# Calculated mean nearest-neighbour distance, minimum optical phonon frequency and maximum zone-centre phonon frequency without LO shift for crystals of space group I4/mmm

The table lists mean nearest-neighbour distance, minimum optical phonon frequency and maximum zone-centre phonon frequency without LO shift for 11 crystals of space group I4/mmm. All values were calculated with MACE-MPA-0 in MACE.

```
crystal     mean nearest-neighbour distance (Å)  min. optical phonon at Γ (cm⁻¹)  max. phonon at Γ, no LO shift (cm⁻¹)
Ta2PbAs2O9                                2.018                           -291.1                                883.89
V2WC3                                     2.058                            106.1                                640.26
Ti3Nb2N5                                  2.113                             72.1                                544.46
Mg4Bi2O                                   2.389                             54.7                                383.89
Al3Mo                                     2.639                            181.7                                325.08
Ni2PdSi6                                  2.380                             30.4                                321.33
Ti2Cd                                     2.832                            106.2                                264.91
Co2NiCu                                   2.483                            168.5                                243.14
FeNi2Pd                                   2.599                            160.1                                229.08
FeCo2Pd2                                  2.515                             89.9                                208.78
CuAuSn                                    2.724                             25.5                                159.07
```

Crystals with a larger mean nearest-neighbour distance mostly have a lower maximum zone-centre phonon frequency without LO shift. The tendency does not hold for every pair. For Al3Mo, the mean nearest-neighbour distance is larger than for Co2NiCu (2.639 Å and 2.483 Å), but the maximum zone-centre phonon frequency without LO shift is higher (325.08 cm⁻¹ and 243.14 cm⁻¹). Another exception is Ti2Cd compared with FeCo2Pd2. Ti2Cd has the larger mean nearest-neighbour distance, at 2.832 Å against 2.515 Å. Its maximum zone-centre phonon frequency without LO shift is nonetheless higher, at 264.91 cm⁻¹ against 208.78 cm⁻¹. The largest mean nearest-neighbour distance in the table is that of Ti2Cd, 2.832 Å. The smallest is that of Ta2PbAs2O9, 2.018 Å. Read negative phonon frequencies as imaginary frequencies. Their presence shows that the structure is not stable in the form calculated.